For 12 crystals of space group R3m that contain nitrogen, the table gives density, lattice parameter a and minimum direct gap as calculated with r2SCAN+rVV10 in VASP.

| crystal | density (g/cm³) | a (Å) | minimum direct gap (eV) |
|---|---|---|---|
| BN | 2.36 | 2.502 | 5.379 |
| BAsN2 | 3.87 | 2.686 | 1.581 |
| AlBN2 | 3.34 | 2.849 | 4.574 |
| ScBN2 | 3.48 | 3.003 | 2.972 |
| ZnSiN2 | 4.84 | 3.050 | 1.132 |
| MgSiN2 | 3.11 | 3.068 | 2.111 |
| ScAlN2 | 3.35 | 3.253 | 3.532 |
| ScGaN2 | 4.58 | 3.314 | 2.640 |
| MgZnBrN | 5.13 | 3.350 | 1.718 |
| ScInN2 | 5.21 | 3.499 | 1.658 |
| NaCNO | 2.02 | 3.508 | 5.123 |
| YScN2 | 4.12 | 3.585 | 2.586 |

The minimum direct gap is largest for BN (5.379 eV) and smallest for ZnSiN2 (1.132 eV). A tendency is clear: where the minimum direct gap is larger, the density is mostly lower.

Against the trend, the density of ScBN2 (3.48 g/cm³) is higher than that of MgSiN2 (3.11 g/cm³), even though the minimum direct gap of ScBN2 is larger, 2.972 eV against 2.111 eV. The same kind of exception occurs for ScGaN2 against BAsN2. With 2.640 eV, ScGaN2 has the larger minimum direct gap of the two (1.581 eV for BAsN2), while its density of 4.58 g/cm³ is higher than the 3.87 g/cm³ of BAsN2. Down the group, the minimum direct gap shows no steady trend: ScBN2 2.972 eV, ScAlN2 3.532 eV, ScGaN2 2.640 eV, ScInN2 1.658 eV.